Single layers, calculated band gap, ionisation energy and electron affinity

This table covers 11 single layers. Listed are band gap, ionisation energy and electron affinity, calculated at the PBE+D3(BJ) level with CP2K.

| crystal | band gap (eV) | ionisation energy (eV) | electron affinity (eV) |
|---|---|---|---|
| Hg6Si2O7 | 2.03 | 5.6 | 3.6 |
| H3OF | 7.84 | 8.9 | 1.0 |
| AlOF | 5.88 | 8.2 | 2.4 |
| HgI2 | 1.85 | 6.1 | 4.3 |
| Sb2TeSe2 | 0.73 | 5.7 | 4.9 |
| Bi4Sb2Te9 | 0.77 | 4.3 | 3.5 |
| SnO2 | 2.28 | 8.8 | 6.5 |
| Bi2Sb4Te6Se3 | 0.85 | 4.3 | 3.5 |
| Sn2Se3S | 0.75 | 6.0 | 5.3 |
| SnAsSe | 1.76 | 5.8 | 4.0 |
| PbAsSe | 0.88 | 5.7 | 4.8 |

At the top of the band gap range is H3OF with 7.84 eV. At the bottom is Sb2TeSe2 with 0.73 eV. Ionisation energy and band gap tend to rise together: where ionisation energy is higher, band gap is usually larger. The tendency does not hold for Sn2Se3S and Hg6Si2O7. With ionisation energy values of 6.0 eV and 5.6 eV, the band gap of Sn2Se3S is smaller: 0.75 eV against 2.03 eV. Another exception: Sb2TeSe2 has a higher ionisation energy than Bi2Sb4Te6Se3 (5.7 eV versus 4.3 eV), while its band gap is smaller (0.73 eV versus 0.85 eV). Of the crystals, 4 contain oxygen. Their band gap averages 4.51 eV, against 1.08 eV for the remainder.